### Computed distance to the site's neighbours and change in volume per atom of point defects in crystals that contain silicon

For 11 point defects in crystals that contain silicon, the table gives the distance to the site's neighbours and change in volume per atom that CP2K yields at the LDA level.

<table>
<tr><th>crystal</th><th>crystal structure</th><th>defect</th><th>mean distance to neighbours (Å)</th><th>change in volume (%)</th></tr>
<tr><td>SiC</td><td>P6_3mc</td><td>25% As</td><td>2.321</td><td>18.3</td></tr>
<tr><td>Si2GeC</td><td>R3m</td><td>12.5% Sb</td><td>2.379</td><td>9.2</td></tr>
<tr><td>SiGe5</td><td>P-3m1</td><td>10% In</td><td>2.599</td><td>3.6</td></tr>
<tr><td>SiS2</td><td>CdI2 type</td><td>In-doped, cell of 27 atoms</td><td>2.507</td><td>3.5</td></tr>
<tr><td>TiSi5C6</td><td>P3m1</td><td>16.7% B</td><td>2.074</td><td>2.6</td></tr>
<tr><td>SiGe4</td><td>C2/m</td><td>25% As</td><td>2.478</td><td>1.9</td></tr>
<tr><td>CoNi3Si8</td><td>Pm-3m</td><td>6.25% As</td><td>2.356</td><td>1.8</td></tr>
<tr><td>Si3Ge</td><td>P3m1</td><td>11.1% Ga</td><td>2.407</td><td>1.1</td></tr>
<tr><td>SiGe3</td><td>C2/m</td><td>8.33% Al</td><td>2.444</td><td>0.7</td></tr>
<tr><td>Si</td><td>Cmcm</td><td>Se-doped, cell of 36 atoms</td><td>2.511</td><td>0.6</td></tr>
<tr><td>SiGeSn</td><td>P-3m1</td><td>25% P</td><td>2.397</td><td>-0.5</td></tr>
</table>

Of all entries, SiGe5 with 10% In has the largest distance to the site's neighbours, at 2.599 Å, and TiSi5C6 with 16.7% B has the smallest, at 2.074 Å. Sorting by the change in volume per atom leaves the distance to the site's neighbours without any clear pattern. Splitting the table, we find a mean distance to the site's neighbours of 2.258 Å for the 3 crystals that contain carbon and of 2.462 Å for all others.